## Overview of density of states near the Fermi level, maximum shift of a host atom, outward shift of the neighbours and defect formation energy for point defects in crystals that contain ruthenium

This page gives calculated density of states near the Fermi level, maximum shift of a host atom, outward shift of the neighbours and defect formation energy for 9 point defects in crystals that contain ruthenium. The calculations were done in Quantum ESPRESSO 7.5 at the PBEsol level.

| crystal | crystal structure | defect | DOS within 0.4 eV of the Fermi level (states/eV per atom) | max. shift of a host atom (Å) | mean outward shift of neighbours (Å) | defect formation energy (eV) |
|---|---|---|---|---|---|---|
| LaRu2Si2 | I4/mmm | Si vacancy, cell of 24 atoms | 0.6 | 0.1 | -0.055 | 4.796 |
| RuWO4 | Cmmm | O vacancy (next to 2 Ru and 1 W), cell of 23 atoms | 0.5 | 0.1 | -0.028 | 4.227 |
| Ba3ZrRu2O9 | P6_3/mmc | O vacancy (next to 2 Ru), cell of 29 atoms | 0.5 | 0.2 | -0.081 | 3.691 |
| SrCaRu2O6 | Amm2 | O vacancy (site 4 of 4), cell of 29 atoms | 0.7 | 0.1 | -0.042 | 3.641 |
| TiRu3O8 | R-3 | O vacancy (next to 2 Ru and 1 Ti), cell of 23 atoms | 0.7 | 0.4 | 0.084 | 3.483 |
| Al3Ru2 | I4/mmm | Al vacancy (next to 6 Al and 8 Ru), cell of 44 atoms | 0.4 | 0.1 | -0.015 | 3.376 |
| AlRu | CsCl type | Al-on-Ru antisite, cell of 32 atoms | 0.6 | 0.1 | 0.103 | 1.402 |
| ScRuP | P-62m | P-on-Ru antisite, cell of 27 atoms | 0.4 | 0.3 | 0.007 | 1.295 |
| NiRu | R-3m | Ni-on-Ru antisite, cell of 32 atoms | 1.4 | 0.0 | -0.018 | -0.671 |

The highest defect formation energy in the table belongs to the Si vacancy in LaRu2Si2 (4.796 eV), the lowest defect formation energy to the Ni-on-Ru antisite in NiRu (-0.671 eV). There is a rough trend that the defect formation energy is lower where the outward shift of the neighbours is larger. The O vacancy in TiRu3O8 and the Ni-on-Ru antisite in NiRu go the other way. Although the outward shift of the neighbours of the O vacancy in TiRu3O8 (0.084 Å) is larger than that of the Ni-on-Ru antisite in NiRu (-0.018 Å), the defect formation energy of the O vacancy in TiRu3O8 (3.483 eV) is higher than that of the Ni-on-Ru antisite in NiRu (-0.671 eV). Defects are treated as neutral throughout, and their energies are for atoms exchanged with the pure elements.